### Calculated distance to the site's neighbours and change in volume per atom of point defects in crystals that contain titanium

Listed below are 15 point defects in crystals that contain titanium together with their distance to the site's neighbours and change in volume per atom. Each value comes from a calculation with PET-OMat-S+D3(BJ) in UPET.

| crystal | crystal structure | defect | mean distance to neighbours (Å) | change in volume (%) |
|---|---|---|---|---|
| BaSrTi2O6 | P4mm | 16.7% N | 1.96 | 1.1 |
| ZrTi3O8 | C222 | V-doped, cell of 36 atoms | 1.98 | 0.1 |
| KLaTi2O6 | P4/mmm | 12.5% Sb | 1.98 | 1.3 |
| Ba3Ti2SnO9 | Cmm2 | 5.56% N | 2.09 | 0.7 |
| Sr2Ti3O8 | C2/m | Sc-doped, cell of 26 atoms | 2.12 | 2.4 |
| HfTiPb2O6 | P4mm | Sb-doped, cell of 40 atoms | 2.16 | −0.1 |
| Mg2Ti3O8 | P6_3mc | Bi-doped, cell of 26 atoms | 2.17 | 5.8 |
| HfTiO4 | P2_12_12 | 12.5% F | 2.20 | 2.8 |
| HfTi3O8 | P2/m | 6.25% Cl | 2.38 | 5.5 |
| HfTiS4 | P-3m1 | Nb-doped, cell of 24 atoms | 2.48 | −0.1 |
| ZrHfTiS6 | P3m1 | Se-doped, cell of 36 atoms | 2.58 | 0.6 |
| Hf2TiS6 | P-3m1 | 12.5% In | 2.60 | 0.2 |
| Ti2PdPtSi2 | Pmn2_1 | As-doped, cell of 24 atoms | 2.60 | 0.8 |
| ZrTiS4 | P-3m1 | 25% As, +1% biaxial strain in the (0001) plane | 2.66 | 1.2 |
| Ti2Sn3Se4S6 | P3m1 | As-doped, cell of 45 atoms | 2.70 | −0.3 |

The distance to the site's neighbours does not follow the change in volume per atom in any clear way across this set. Averaged over the 9 crystals that contain oxygen, the distance to the site's neighbours is 2.12 Å, compared with 2.60 Å for the rest.